Crystals that contain potassium and their calculated Poisson's ratios

For 16 crystals that contain potassium, the table gives the Poisson's ratios as obtained from PBEsol calculations carried out with VASP 6.6.1. No calculation enters the mean atomic mass. It follows from the formula of each crystal.

```
crystal,structure,Poisson's ratio,mean atomic mass (u)
K3La2YTe6,C2/m,0.257,104
KPbBr3,cubic perovskite,0.340,97
KBiO3,cubic perovskite,0.200,59
Cs2RbKS6,Cm,0.275,58
RbKWCl6,F-43m,0.284,58
K2WCl6,Fm-3m,0.289,53
KLuF4,R-3m,0.274,48
KMgAs,P6_3mc,0.331,46
K2Y2S3O,Pm,0.237,46
K2Na2AsCl,Pmn2_1,0.288,39
KYF4,R-3m,0.271,34
KMgCl3,cubic perovskite,0.259,34
KTcO4,I4_1/a,0.276,33
KNa3Cl4,Pm-3m,0.264,31
KNa2,P6_3/mmc,0.282,28
KNaPdH4,I-4m2,0.311,25
```

For these crystals, the mean atomic mass and the Poisson's ratio appear to be unrelated.